### Computed longitudinal speed of sound, maximum atomic spin moment and elastic constant C13 for a set of crystals that contain manganese

This section turns to 8 crystals that contain manganese, whose longitudinal speed of sound, maximum atomic spin moment and elastic constant C13 were computed with r2SCAN as implemented in the unnamed plane-wave code and are listed in the table that follows. Whether all of these crystals can be prepared is not something these calculations reveal, and several of them exist so far only on paper.

| crystal | structure | longitudinal speed of sound (km/s) | max. spin moment of an atom (μB) | C13 (GPa) |
|---|---|---|---|---|
| MnGaInTe4 | I-4 | 3.1 | 4.517 | 21 |
| BaSrMn2F12 | R-3m | 4.7 | 2.564 | 34 |
| SrMnSeO6 | P312 | 6.5 | 2.591 | 61 |
| Mn2FeC6N6 | P-31m | 6.5 | 4.399 | 65 |
| Mn2FeP6C6 | P-31m | 6.9 | 2.141 | 74 |
| Mn2ZnO6 | P-31m | 6.9 | 2.354 | 113 |
| SrMnSO6 | P312 | 7.2 | 2.594 | 64 |
| MnB | I4_1/amd | 8.9 | 2.326 | 122 |

Within this set, MnB has the highest elastic constant C13, at 122 GPa, whereas MnGaInTe4 has the lowest elastic constant C13, at 21 GPa. Looking across the table, the longitudinal speed of sound is mostly higher where the elastic constant C13 is higher, even if this does not hold for every pair of crystals. The comparison between Mn2FeP6C6 and SrMnSO6 does not fit this picture. The elastic constant C13 of Mn2FeP6C6 is 74 GPa, higher than the 64 GPa of SrMnSO6, but the longitudinal speed of sound of Mn2FeP6C6 is lower, at 6.9 km/s compared with 7.2 km/s.